Point defects in crystals that contain sulfur: maximum gap near the Fermi level and distance to the site's neighbours

Here, 10 point defects in crystals that contain sulfur are listed with their maximum gap near the Fermi level and distance to the site's neighbours. Each value was computed with r2SCAN+SOC in the unnamed plane-wave code.

```json
[
  {"crystal": "CuInS2", "crystal structure": "I-42d", "defect": "10% Cd", "max. gap near the Fermi level (eV)": 0.233, "mean distance to neighbours (Å)": 2.54},
  {"crystal": "Cu2HgGeS4", "crystal structure": "Pmn2_1", "defect": "Si-doped, cell of 32 atoms", "max. gap near the Fermi level (eV)": 0.473, "mean distance to neighbours (Å)": 2.15},
  {"crystal": "Cu2ZnSnS4", "crystal structure": "I-4", "defect": "Se-doped, cell of 40 atoms", "max. gap near the Fermi level (eV)": 0.704, "mean distance to neighbours (Å)": 2.49},
  {"crystal": "CdCu2GeS4", "crystal structure": "Pmn2_1", "defect": "Ga-doped, cell of 32 atoms", "max. gap near the Fermi level (eV)": 0.919, "mean distance to neighbours (Å)": 2.28},
  {"crystal": "NbTl3S4", "crystal structure": "I-43m", "defect": "16.7% Hg", "max. gap near the Fermi level (eV)": 0.952, "mean distance to neighbours (Å)": 2.93},
  {"crystal": "AuPS4", "crystal structure": "I-4", "defect": "Hg-doped, cell of 24 atoms", "max. gap near the Fermi level (eV)": 1.105, "mean distance to neighbours (Å)": 2.55},
  {"crystal": "InS", "crystal structure": "Pnnm", "defect": "6.25% Te", "max. gap near the Fermi level (eV)": 1.170, "mean distance to neighbours (Å)": 2.83},
  {"crystal": "Ag2S3", "crystal structure": "Fdd2", "defect": "Cu-doped, cell of 30 atoms", "max. gap near the Fermi level (eV)": 1.364, "mean distance to neighbours (Å)": 2.23},
  {"crystal": "BeAg2SiS4", "crystal structure": "I-4", "defect": "Ge-doped, cell of 40 atoms", "max. gap near the Fermi level (eV)": 2.389, "mean distance to neighbours (Å)": 2.23},
  {"crystal": "ZnS", "crystal structure": "zinc blende", "defect": "Br-doped, cell of 32 atoms", "max. gap near the Fermi level (eV)": 2.529, "mean distance to neighbours (Å)": 2.67}
]
```

Knowing the distance to the site's neighbours of a crystal in this table does not help much to guess its maximum gap near the Fermi level. The mean maximum gap near the Fermi level differs between two groups. It is 0.582 eV for the 4 crystals that contain copper. It is 1.585 eV for the others.